This table lists the maximum atomic spin moment, elastic constant C44 and band gap of 8 crystals of space group P312, calculated with PBEsol in the unnamed plane-wave code.

```
crystal	max. spin moment of an atom (μB)	C44 (GPa)	band gap (eV)
KMnAgCl6	2.75	6.2	0.7
KNaMnCl6	2.77	6.4	1.7
KLiMnCl6	2.76	7.3	1.7
SrMnWO6	2.52	40.0	1.6
SrMnTeO6	2.49	43.2	1.1
SrMnSeO6	2.43	46.1	0.6
SrMnSO6	2.45	49.2	0.9
TiAl10W	0.31	84.7	0.0
```

The elastic constant C44 ranges from 6.2 GPa for KMnAgCl6 up to 84.7 GPa for TiAl10W. Crystals with a larger maximum atomic spin moment tend to have a lower elastic constant C44. KNaMnCl6 and KMnAgCl6 go against the trend. With 2.77 μB against 2.75 μB, KNaMnCl6 has the larger maximum atomic spin moment, yet its elastic constant C44 of 6.4 GPa is higher than the 6.2 GPa of KMnAgCl6.